### Films that contain zirconium: calculated mean nearest-neighbour distance and surface energy

We calculated the mean nearest-neighbour distance and surface energy of 15 films that contain zirconium at the MACE-MPA-0 level with MACE. The values are listed in the table below.

| crystal | crystal structure | film | mean nearest-neighbour distance (Å) | surface energy (J/m²) |
|---|---|---|---|---|
| ZrTiO4(100) | C2/m | 6.1 Å | 1.914 | 0.5 |
| ZrO2(100) | C2/m | 12.6 Å | 2.026 | 0.8 |
| Sr2ZrTiO6(100) | I4/m | 11.2 Å | 2.069 | 0.9 |
| Zr2HfNbN4(11-20) | P-6m2 | 4.6 Å | 2.106 | 2.3 |
| ZrHfTiN3(010) | Imm2 | 9.0 Å | 2.162 | 1.3 |
| ZrC(001) | rock salt | 11.7 Å | 2.315 | 2.1 |
| ZrTiSi2(010) | P2_1/m | 5.6 Å | 2.499 | 1.9 |
| Zr3Ru2MoSi3(010) | Amm2 | 17.7 Å | 2.574 | 2.3 |
| Zr2Rh(101) | I4/mcm | 4.2 Å | 2.614 | 1.7 |
| Zr2NiPt(010) | P2_1/m | 8.4 Å | 2.624 | 1.7 |
| ZrNbZn2(010) | Amm2 | 9.5 Å | 2.641 | 1.5 |
| YZrPt2(010) | Amm2 | 3.5 Å | 2.667 | 1.2 |
| ZrHfAs4(100) | Pmn2_1 | 5.5 Å | 2.672 | 1.3 |
| ZrGe(10-10) | NiAs type | 6.6 Å | 2.719 | 1.1 |
| ZrGa2(010) | Cmmm | 19.5 Å | 2.796 | 1.3 |

The mean surface energy is 0.7 J/m² for the 3 crystals that contain oxygen and 1.6 J/m² for those that do not. Within this set, the surface energy shows no systematic dependence on the mean nearest-neighbour distance.